## Table of distance to the site's neighbours, change in volume per atom and substitution energy for point defects in crystals that contain antimony

This page collects distance to the site's neighbours, change in volume per atom and substitution energy for 8 point defects in crystals that contain antimony. All values come from PET-OMAD-S calculations in UPET.

```
crystal     crystal structure                      defect  mean distance to neighbours (Å)  change in volume (%)  substitution energy (eV)
Sc6FeSb2                P-62m  Sn-doped, cell of 27 atoms                           3.0051                   0.2                      0.64
Ta3Sb                   Pm-3n  Si-doped, cell of 32 atoms                           2.8546                  -1.1                     -0.66
Al5GaSb6                   Pm  Sn-doped, cell of 24 atoms                           2.8118                   1.5                      0.42
AlGa2Sb2As               P3m1  Sn-doped, cell of 24 atoms                           2.7348                   1.8                      0.55
SrCaCu2Sb2              P-3m1  Pt-doped, cell of 24 atoms                           2.6280                   0.7                     -0.54
Cu3SbSe4               Pmn2_1  Te-doped, cell of 32 atoms                           2.5997                   1.4                      0.38
AlInSbAs                  R3m  Ga-doped, cell of 28 atoms                           2.5948                   0.1                      0.20
CdSbS2Br                 C2/m  Al-doped, cell of 30 atoms                           2.4928                  -0.9                     -0.88
```

Crystals with a higher substitution energy mostly have a larger change in volume per atom as well. One departure is seen for Sn-doped Sc6FeSb2, whose substitution energy of 0.64 eV is higher than the 0.42 eV of Sn-doped Al5GaSb6, while its change in volume per atom of 0.2 % is smaller than the 1.5 % of Sn-doped Al5GaSb6. The table places Sn-doped Sc6FeSb2 at one end of the substitution energy range, with 0.64 eV, and Al-doped CdSbS2Br at the other, with -0.88 eV.

Each defect is neutral, and its energy counts atoms exchanged with the pure elements.